None of the values in this table are measured. The density and volume per atom of these 19 crystals that contain copper come from SevenNet-l3i5 calculations carried out in SevenNet 0.13.0.

\begin{tabular}{lrr}
\hline
crystal & density (g/cm³) & volume per atom (Å³) \\
\hline
SrCeCuO4 (I4mm) & 6.303 & 13.4 \\
Al2NiCu2 (R3m) & 6.229 & 12.8 \\
ZnCuF4 (Cmmm) & 4.772 & 11.9 \\
YCuO2 (P6\_3/mmc) & 4.867 & 15.7 \\
FeCu2MoSb2 (P4mm) & 8.695 & 16.6 \\
Co2Cu2SbAs (P4mm) & 8.483 & 14.4 \\
ZnCu2SiS4 (Pmn2\_1) & 3.949 & 18.3 \\
RbTiCuN2 (P-4m2) & 4.235 & 17.6 \\
Cr2CuSe4 (spinel) & 5.704 & 20.1 \\
CaCu2Si2 (I4/mmm) & 4.550 & 16.3 \\
CuSbTe2 (R3m) & 5.694 & 32.1 \\
CuSbS2 (R3m) & 4.443 & 23.3 \\
Hf5CuSn3 (P6\_3/mcm) & 11.709 & 20.7 \\
ScCuF4 (R-3m) & 4.203 & 12.1 \\
RbMnCuN2 (P-4m2) & 4.704 & 16.4 \\
Cu3SeO2 (P-6m2) & 6.034 & 13.8 \\
CdCu2SnTe4 (I-42m) & 5.791 & 31.1 \\
CuPO2 (P4mm) & 5.220 & 10.1 \\
Cu2GeSe3 (Cc) & 5.430 & 22.3 \\
\hline
\end{tabular}

Knowing the volume per atom of a crystal here tells you little about its density. Recall the relation we use throughout: density equals mean atomic mass over volume per atom. If the mass is in u and the volume in Å³, the factor 1.6605 converts the result to g/cm³. With 16.6 Å³ and 16.4 Å³, FeCu2MoSb2 and RbMnCuN2 are almost equal in volume per atom, yet the density is 8.695 g/cm³ for FeCu2MoSb2 and 4.704 g/cm³ for RbMnCuN2. Of all the crystals listed, Hf5CuSn3 has the highest density (11.709 g/cm³) and ZnCu2SiS4 the lowest (3.949 g/cm³).